The table lists elastic constant C12, lattice parameter a and Debye temperature for 12 crystals with the rock-salt structure. All values were calculated at the PET-MAD-S 1.6 level with UPET.

| crystal | C12 (GPa) | a (Å) | elastic Debye temperature (K) |
|---|---|---|---|
| LaAs | 13.70 | 6.15 | 290 |
| PbS | 19.63 | 5.98 | 214 |
| NaBr | 9.82 | 5.95 | 228 |
| GaTe | 33.11 | 5.86 | 239 |
| SnAs | 33.74 | 5.76 | 267 |
| YS | 27.30 | 5.53 | 357 |
| LuS | 25.12 | 5.37 | 304 |
| GaAs | 39.68 | 5.32 | 295 |
| GaP | 55.45 | 5.11 | 428 |
| YN | 68.81 | 4.91 | 610 |
| HfC | 82.85 | 4.64 | 528 |
| WC | 143.19 | 4.36 | 433 |

Of all entries, WC has the highest elastic constant C12, at 143.19 GPa, and NaBr the lowest, at 9.82 GPa. The data show a general tendency for lattice parameter a to fall as elastic constant C12 rises. The tendency does not hold for GaTe compared with LuS. Although GaTe has the higher elastic constant C12 (33.11 GPa, against 25.12 GPa for LuS), its lattice parameter a of 5.86 Å is larger than the 5.37 Å of LuS.